Crystals of two elements: Poisson's ratio, Debye temperature and elastic constant C44

The table lists the Poisson's ratio, Debye temperature and elastic constant C44 of 15 crystals of two elements. We calculate all values with r2SCAN+D3(BJ) in VASP.

```
crystal	structure	Poisson's ratio	elastic Debye temperature (K)	C44 (GPa)
CaH2	fluorite	0.2029	608	31.14
P2O3	Fd-3m	0.2477	207	7.52
CdSe	wurtzite	0.3770	177	12.47
CuI	wurtzite	0.3535	181	12.50
SrS	rock salt	0.2272	346	27.48
LiBr	wurtzite	0.3565	181	6.88
Ca2Si	antifluorite	0.2158	402	23.57
Al2Au	antifluorite	0.3342	311	58.62
RuSe2	Pa-3	0.2219	458	86.93
MgO	rock salt	0.1787	983	161.32
Mg2Si	antifluorite	0.1622	610	53.38
AlP	Pa-3	0.2316	595	60.93
SrSe	rock salt	0.2280	276	22.98
InSb	wurtzite	0.2823	202	17.83
GaSb	wurtzite	0.2498	267	28.59
```

As a rule, the table shows a lower Debye temperature for crystals whose Poisson's ratio is higher. The trend breaks for Al2Au and P2O3. Although the Poisson's ratio of Al2Au is higher (0.3342, compared with 0.2477 for P2O3), the Debye temperature of Al2Au is higher (311 K, compared with 207 K). We find a further exception in AlP and SrS. Although AlP has the higher Poisson's ratio (0.2316 for AlP, 0.2272 for SrS), its Debye temperature of 595 K is higher than the 346 K of SrS.